**Values of surface energy and mean nearest-neighbour distance for films with (11-20) faces that contain antimony**

Here 12 films with (11-20) faces that contain antimony are listed with surface energy and mean nearest-neighbour distance. These values were calculated in MACE with MACE-MPA-0.

| crystal | crystal structure | film | surface energy (J/m²) | mean nearest-neighbour distance (Å) |
|---|---|---|---|---|
| GaInSbN(11-20) | R3m | 5.8 Å | 0.408 | 2.155 |
| AlBSbAs(11-20) | R3m | 3.8 Å | 0.523 | 2.157 |
| GaBSb2(11-20) | P3m1 | 4.0 Å | 0.350 | 2.325 |
| Ga5SbAs4(11-20) | R3m | 6.1 Å | 0.516 | 2.476 |
| Ga2SbAs(11-20) | R3m | 6.3 Å | 0.451 | 2.509 |
| AlInSbAs(11-20) | P3m1 | 10.8 Å | 0.454 | 2.560 |
| GaInSbAs(11-20) | P3m1 | 8.6 Å | 0.398 | 2.560 |
| In3SbAs2(11-20) | P3m1 | 8.8 Å | 0.398 | 2.687 |
| AlIn2Sb3(11-20) | P3m1 | 6.8 Å | 0.408 | 2.752 |
| Sb(11-20) | R-3m | 10.9 Å | 0.382 | 2.871 |
| Mg4InSb(11-20) | R-3m | 7.1 Å | 0.482 | 2.897 |
| LaYSb2(11-20) | R-3m | 4.5 Å | 0.826 | 2.992 |

Across this table, knowing the surface energy of a crystal says little about its mean nearest-neighbour distance. The mean nearest-neighbour distance is largest for LaYSb2(11-20) (2.992 Å). It is smallest for GaInSbN(11-20) (2.155 Å).